We calculated maximum gap near the Fermi level and distance to the site's neighbours for 14 point defects in crystals that contain oxygen. The method was PBEsol. The program was GPAW 26.7.0. The results are listed below.

| crystal | crystal structure | defect | max. gap near the Fermi level (eV) | mean distance to neighbours (Å) |
|---|---|---|---|---|
| SiO2 | P4_2/mnm | F-doped, cell of 24 atoms | 4.11 | 1.97 |
| HfTiO4 | P2_12_12 | 6.25% F | 2.92 | 2.18 |
| Ta2O5 | Pbam | Nb-doped, cell of 28 atoms | 2.85 | 1.92 |
| ScTa2AlO8 | Imm2 | Nb-doped, cell of 36 atoms | 2.54 | 1.99 |
| Y2Ti2O7 | Fd-3m | Se-doped, cell of 44 atoms | 2.46 | 2.61 |
| BaSrTi2O6 | Amm2 | 16.7% F | 2.10 | 2.13 |
| Mg3Ti2O7 | Cmc2_1 | 25% V | 1.71 | 1.93 |
| SiGeO4 | Cmmm | 25% N, +1% biaxial strain in the (001) plane | 1.24 | 1.87 |
| PdSeO4 | C2/c | 25% Ag | 1.05 | 2.15 |
| In2O3 | R-3c | 12.5% Sn | 0.82 | 2.13 |
| Ge3SnO8 | Cmmm | N-doped, cell of 24 atoms | 0.57 | 1.96 |
| GeSnO4 | Cmmm | Bi-doped, cell of 24 atoms | 0.50 | 2.16 |
| CsCuO | Cmcm | Pb-doped, cell of 36 atoms | 0.42 | 2.25 |
| WO3 | P2_1/c | 8.33% N | 0.37 | 1.93 |

The maximum gap near the Fermi level ranges from 0.37 eV for WO3 with 8.33% N to 4.11 eV for F-doped SiO2. The maximum gap near the Fermi level does not follow the distance to the site's neighbours in any clear way here. Compare HfTiO4 with 6.25% F with Bi-doped GeSnO4. Their distances to the site's neighbours nearly match, at 2.18 Å and 2.16 Å. Their maximum gaps near the Fermi level do not, at 2.92 eV and 0.50 eV. The 3 crystals that contain germanium have a mean maximum gap near the Fermi level of 0.77 eV. The others have a mean of 1.94 eV.